## Antimony-doped crystals compared by change in volume per atom, distance to the site's neighbours and substitution energy

This section collects change in volume per atom, distance to the site's neighbours and substitution energy for 9 antimony-doped crystals. The values are results of PBEsol calculations carried out with the unnamed code.

```
crystal    crystal structure                      defect  change in volume (%)  mean distance to neighbours (Å)  substitution energy (eV)
NiO                     R-3m  Sb-doped, cell of 28 atoms                 5.052                            2.264                     1.429
NbCr2            cubic Laves  Sb-doped, cell of 24 atoms                 2.577                            2.594                    −0.035
AlAgHg2S4              I-42m  Sb-doped, cell of 32 atoms                 2.095                            2.660                     1.572
Cu3PSe4                I-42m  Sb-doped, cell of 40 atoms                 2.059                            2.584                     0.009
Nb3Si                  Pm-3n  Sb-doped, cell of 32 atoms                 1.471                            2.913                     0.439
Zr5TaGe4                P4/m  Sb-doped, cell of 30 atoms                 1.422                            2.841                     0.724
Zr5Ge3              P6_3/mcm  Sb-doped, cell of 32 atoms                 1.134                            2.992                     0.401
InNi3             Cu3Au type  Sb-doped, cell of 32 atoms                −0.165                            2.588                    −0.710
MgZn3TeS3               P3m1  Sb-doped, cell of 32 atoms                −0.504                            2.539                     1.100
```

Of all entries, Sb-doped InNi3 shows the lowest substitution energy, −0.710 eV, and Sb-doped AlAgHg2S4 the highest, 1.572 eV. The substitution energy does not follow the change in volume per atom in any evident way for this set of crystals. The change in volume per atom is almost equal for Sb-doped AlAgHg2S4 (2.095 %) and Sb-doped Cu3PSe4 (2.059 %), whereas the substitution energy is 1.572 eV for the former and 0.009 eV for the latter.